Status of the minimum direct gaps calculations for crystals of three elements

In this round I calculated minimum direct gaps for 10 crystals of three elements using VASP 6.6.1 with mBJ, and I list the values here. The crystal structures used here had already been relaxed with PBE before I ran these calculations. The mean atomic mass column is taken from the formulas and not from any of the runs.

| crystal | mean atomic mass (u) | minimum direct gap (eV) |
|---|---|---|
| Ga2SbAs (Pmc2_1) | 84.0 | 0.5 |
| Cd2TeSe (P3m1) | 107.8 | 1.4 |
| Ga2SeS (Pmn2_1) | 62.6 | 2.3 |
| GaAlP2 (P-4m2) | 39.7 | 2.5 |
| BaTiO3 (cubic perovskite) | 46.6 | 2.8 |
| Si3Ge3N8 (Cc) | 29.6 | 4.4 |
| ZnSiO3 (C2/m) | 28.3 | 4.4 |
| Y3TaO7 (Cmcm) | 50.9 | 4.8 |
| LuAlO3 (C2/m) | 50.0 | 4.8 |
| ScBO3 (R-3c) | 20.8 | 5.4 |

Of the crystals in the table, ScBO3 has the largest minimum direct gap (5.4 eV) and Ga2SbAs the smallest minimum direct gap (0.5 eV). On the whole, a lower mean atomic mass is mostly found in the crystals whose minimum direct gap is larger. I note an exception in Y3TaO7 compared with GaAlP2: its minimum direct gap is larger (4.8 eV versus 2.5 eV), while its mean atomic mass is higher (50.9 u versus 39.7 u).